Minimum direct gap, effective electron mass and effective hole mass of crystals of three elements

This table reports calculated minimum direct gap, effective electron mass and effective hole mass for 15 crystals of three elements. The calculations were made with GLLB-SC in GPAW. The crystal structures were relaxed beforehand with a different method, r2SCAN. The mean atomic mass follows directly from the formula and does not depend on the calculations.

```
crystal   structure  minimum direct gap (eV)  electron mass (mₑ)  hole mass (mₑ)  mean atomic mass (u)
TiSiC2       P6_3mc                      2.0               0.482             0.8                  25.0
CaP2C          R-3m                      1.6               0.890             0.3                  28.5
SiGe3O8          P2                      4.8               0.316             1.1                  31.2
SiGe3O8        C2/m                      4.5               0.337             1.5                  31.2
SiSn3O8        P2/m                      3.7               0.288             1.8                  42.7
CaSnN2         R-3m                      2.1               0.339             0.9                  46.7
CaAs2C         R-3m                      1.3               1.144             0.3                  50.5
Zn3SeS2        P3m1                      2.6               0.174             0.4                  56.5
Zn2SeS          R3m                      2.6               0.161             0.3                  60.4
Si2Ge3Sn       Imm2                      0.8               0.269             0.1                  65.5
Zn3HgS4        P3m1                      1.9               0.170             0.5                  65.6
MgZn3Se4       P3m1                      2.6               0.140             0.4                  67.0
BeHgS2          R3m                      1.8               0.187             0.5                  68.4
MgPbS2         P3m1                      3.0               0.590             0.7                  73.9
GaAlSb2         R3m                      0.6               0.046             0.1                  85.1
```

As a tendency, the effective hole mass and the minimum direct gap rise together: the crystals whose effective hole mass is larger are mostly those whose minimum direct gap is larger. BeHgS2 does not fit this tendency: its effective hole mass is larger than that of Zn2SeS (0.5 mₑ against 0.3 mₑ), yet its minimum direct gap is smaller (1.8 eV against 2.6 eV). Of the crystals in the table, 3 contain oxygen. Their mean minimum direct gap is 4.3 eV, compared with 1.9 eV for the remaining ones.